# On the band gap, electron affinity and ionisation energy of films that contain oxygen

Calculations with PBE+D3 in Quantum ESPRESSO yield the band gap, electron affinity and ionisation energy of 9 films that contain oxygen, which the table collects. The geometries come from an earlier relaxation with PBE.

| crystal | crystal structure | film | band gap (eV) | electron affinity (eV) | ionisation energy (eV) |
|---|---|---|---|---|---|
| Lu2O3(0001) | P-3m1 | 17.3 Å | 4.0 | 2.626 | 6.59 |
| SiO2(0001) | P3_221 | 7.4 Å | 3.5 | 4.977 | 8.44 |
| SiGeO4(010) | Cmmm | 12.4 Å | 2.1 | 5.670 | 7.78 |
| NaBiO2(001) | C2/c | 9.6 Å | 1.9 | 2.615 | 4.54 |
| Cd2As2O7(110) | C2/m | 16.7 Å | 1.8 | 5.458 | 7.24 |
| MgZn2O3(010) | Imm2 | 19.6 Å | 1.5 | 4.581 | 6.11 |
| MgZnO2(10-10) | R-3m | 5.3 Å | 1.1 | 3.776 | 4.86 |
| ZnO(10-10) | wurtzite | 8.5 Å | 1.1 | 4.781 | 5.83 |
| GeO2(001) | P4_2/mnm | 7.3 Å | 0.5 | 6.573 | 7.07 |

On the whole, a higher ionisation energy goes with a larger electron affinity. SiO2(0001) and GeO2(001) go against this tendency: SiO2(0001) has the higher ionisation energy of the two (8.44 eV against 7.07 eV), yet its electron affinity, 4.977 eV, is smaller than that of GeO2(001), 6.573 eV. Likewise, Lu2O3(0001) has the higher ionisation energy when compared with ZnO(10-10) (6.59 eV against 5.83 eV), but the electron affinity of Lu2O3(0001), 2.626 eV, is smaller than that of ZnO(10-10), 4.781 eV. Averaged over the 3 crystals that contain zinc, the ionisation energy is 5.60 eV. Over the remaining crystals it is 6.94 eV. With 8.44 eV, SiO2(0001) has the highest ionisation energy of all, while the ionisation energy of NaBiO2(001), 4.54 eV, is the lowest in the table.